**Band gap and volume per atom of crystals of the CsCl type**

Here are 8 crystals of the CsCl type. For each one the table gives the band gap and volume per atom. These are calculated values, from r2SCAN runs in the unnamed plane-wave code.

\begin{tabular}{lrr}
\hline
crystal & band gap (eV) & volume per atom (Å³) \\
\hline
MgO & 3.49 & 9.02 \\
SrO & 3.31 & 14.94 \\
CaO & 3.28 & 12.23 \\
CaSe & 1.23 & 24.01 \\
AlPt & 0.00 & 14.41 \\
AlCo & 0.00 & 11.26 \\
VI & 0.00 & 24.66 \\
AsN & 0.00 & 11.32 \\
\hline
\end{tabular}

Knowing the band gap of a crystal here does not help to guess its volume per atom.